Here we compare formation energy, minimum direct gap and effective hole mass for 12 crystals of space group P-3m1. The values come from calculations with PBEsol, run in VASP. Unlike the other values, the mean atomic mass is not computed. It is read off the formula.

\begin{tabular}{lrrrr}
\hline
crystal & formation energy (eV/atom) & minimum direct gap (eV) & hole mass (mₑ) & mean atomic mass (u) \\
\hline
BaZn2P2 & -0.6738 & 0.8 & 0.21 & 66.01 \\
Mg2SnS3 & -1.0921 & 1.4 & 0.43 & 43.92 \\
Cd2PbS3 & -0.5399 & 1.2 & 0.48 & 88.03 \\
SrCa2As2 & -1.1687 & 1.7 & 0.49 & 63.52 \\
Ca2MgS3 & -1.9464 & 3.2 & 0.50 & 33.44 \\
Lu2GaInO6 & -2.4263 & 1.1 & 0.51 & 63.05 \\
LiIrS2 & -0.7990 & 1.2 & 0.72 & 65.82 \\
LuAlO3 & -3.0939 & 3.1 & 0.96 & 49.99 \\
Ba3HfTi2O9 & -3.3051 & 2.3 & 1.12 & 55.35 \\
Sr2TiGeO6 & -2.6276 & 2.4 & 1.73 & 39.17 \\
Ce2ZrO6 & -3.5202 & 1.9 & 2.18 & 51.94 \\
Na2CuCl3 & -1.2900 & 1.6 & 2.75 & 35.98 \\
\hline
\end{tabular}

Of all the crystals here, Cd2PbS3 has the highest formation energy. Its value is −0.5399 eV/atom. The lowest formation energy is that of Ce2ZrO6, −3.5202 eV/atom. In most cases, the effective hole mass is smaller when the formation energy is higher. This is a tendency, not a law. Not every crystal fits. Na2CuCl3 has a higher formation energy than LuAlO3 (−1.2900 eV/atom against −3.0939 eV/atom), but a larger effective hole mass (2.75 mₑ against 0.96 mₑ). A mean formation energy of −2.9946 eV/atom holds for the 5 crystals that contain oxygen. The remaining crystals average −1.0728 eV/atom.